For this report I calculated the elastic constant C44, density and transverse speed of sound of 12 crystals that contain cadmium, using MACE-MPA-0 in MACE 0.3.16, and the results are gathered in the table below.

| crystal | C44 (GPa) | density (g/cm³) | transverse speed of sound (km/s) |
|---|---|---|---|
| Li6CdO4 (P4_2/nmc) | 34.41 | 3.2 | 3.6 |
| ZrCdO3 (R3c) | 59.96 | 6.2 | 3.1 |
| MgZn8CdO10 (P3m1) | 30.16 | 5.3 | 2.6 |
| CdCo6Ge6 (P6/mmm) | 34.58 | 8.6 | 2.6 |
| MgCd4O5 (R-3m) | 46.41 | 7.2 | 2.6 |
| CdGeN2 (R3m) | 31.01 | 6.3 | 2.5 |
| ZnCd4O5 (I4/mmm) | 45.16 | 7.6 | 2.4 |
| ZnCdO2 (P-4m2) | 38.21 | 6.0 | 2.1 |
| CsCdCl3 (cubic perovskite) | 12.40 | 3.8 | 1.9 |
| ZnCdSe2 (I-42d) | 27.05 | 5.2 | 1.9 |
| Cd2Hg2SeS3 (P3m1) | 11.50 | 6.0 | 1.5 |
| MgCdHg8Se10 (P3m1) | 11.48 | 6.9 | 1.4 |

The elastic constant C44 is highest for ZrCdO3, at 59.96 GPa, and lowest for MgCdHg8Se10, at 11.48 GPa. The data suggest that the elastic constant C44 tends to increase with the transverse speed of sound, even if not every crystal follows this. MgZn8CdO10 goes against this. Its transverse speed of sound is higher than that of ZnCdO2 (2.6 km/s against 2.1 km/s), yet its elastic constant C44 is lower (30.16 GPa against 38.21 GPa). A further exception is found with Li6CdO4 and MgCd4O5. Here Li6CdO4 has the higher transverse speed of sound (3.6 km/s against 2.6 km/s), yet its elastic constant C44 is lower than that of MgCd4O5 (34.41 GPa against 46.41 GPa). For the 6 crystals that contain oxygen, the average elastic constant C44 comes to 42.38 GPa, against 21.34 GPa for the remaining crystals.